Listed here are 12 crystals of space group Amm2 that contain selenium with their band gap, lattice parameter c, density and volume per atom, as calculated with r2SCAN in GPAW 26.7.0.

```
crystal        band gap (eV)  c (Å)  density (g/cm³)  volume per atom (Å³)
Mg3ZnTeSe2S             1.44  11.85            3.625                 26.11
ZnCd3Se3S               1.01  11.91            5.314                 26.23
ZnCd3TeSe2S             0.40  12.12            5.399                 27.69
ZnCd3Se4                1.08  12.05            5.500                 27.12
ZnCd3TeSe3              1.07  12.25            5.571                 28.58
ZnCd3Te2Se2             0.92  12.42            5.626                 30.10
ZnCd3Te3Se              1.10  12.67            5.671                 31.64
Cu6SbAsSe8              0.00  11.21            5.672                 22.13
CdCu2SnTeSe3            0.00  11.70            5.778                 25.96
Cu4Hg2GeSnSe8           0.00  11.28            6.371                 24.08
SnPbSeS                 0.85  11.97            6.735                 26.93
ZnHg3TeSe2S             0.00  12.30            7.207                 28.36
```

The lattice parameter c ranges from 11.21 Å for Cu6SbAsSe8 to 12.67 Å for ZnCd3Te3Se. On the whole, the volume per atom is larger where the lattice parameter c is larger. The tendency does not hold for ZnHg3TeSe2S and ZnCd3TeSe3: with 12.30 Å the lattice parameter c of ZnHg3TeSe2S is larger than the 12.25 Å of ZnCd3TeSe3, while the volume per atom of ZnHg3TeSe2S, 28.36 Å³, is smaller than that of ZnCd3TeSe3, 28.58 Å³. I compared the 3 crystals that contain copper with the remainder. Their mean lattice parameter c is 11.40 Å, that of the others 12.17 Å. Whether all of these crystals can actually be made is not something such calculations reveal, and some exist only on paper.